Crystals that contain tin: shear modulus, Poisson's ratio and transverse speed of sound

The table below lists the shear modulus, Poisson's ratio and transverse speed of sound of 19 crystals that contain tin, all calculated with SevenNet-0 in SevenNet 0.13.0.

```
crystal,structure,shear modulus (GPa),Poisson's ratio,transverse speed of sound (km/s)
BaGa4Sn,P3m1,5,0.429,0.92
CuAgHgSnSe4,Ama2,6,0.423,1.01
NiAg2Sn,Pm,10,0.437,1.04
Sn2PbTe2Se,P3m1,13,0.356,1.36
Cu2AuPd6Sn3,Pmmm,22,0.422,1.39
Mg6GaSn,P4/mmm,8,0.411,1.54
SnPb6Se7,R-3,18,0.309,1.54
SiSn3,P-4m2,15,0.362,1.70
Ti6AlSn,P-3m1,17,0.425,1.83
ScTi6Sn6,P6/mmm,24,0.370,1.95
CdCoSn2O6,R3,39,0.370,2.43
SiSnPb2O6,R-3,57,0.354,2.51
SiGeSn2O8,I-4,43,0.389,2.65
AlInGeSnO6,R3,42,0.351,2.66
SiGeSnO6,Cc,47,0.256,3.27
CaSnSO2,P4/mmm,58,0.271,3.60
HfSiSn2O8,Pmmm,94,0.306,3.69
Si2Ge3SnN8,Pm,66,0.323,3.74
Mg2SiSnN4,P2_1,71,0.283,4.14
```

Of all the crystals in the table, HfSiSn2O8 has the highest shear modulus at 94 GPa, while BaGa4Sn has the lowest at 5 GPa. The shear modulus and the transverse speed of sound broadly move together here, with a higher shear modulus typically paired with a higher transverse speed of sound. One exception to this is Cu2AuPd6Sn3, which has a higher shear modulus than SiSn3 (22 GPa against 15 GPa), yet its transverse speed of sound of 1.39 km/s is lower than the 1.70 km/s of SiSn3. Sn2PbTe2Se and Mg6GaSn also go against the tendency. The shear modulus of Sn2PbTe2Se is higher at 13 GPa, compared with 8 GPa for Mg6GaSn, but its transverse speed of sound is lower, 1.36 km/s against 1.54 km/s. If we separate out the 7 crystals that contain silicon, their mean shear modulus is 56 GPa, against 22 GPa for the remainder of the table.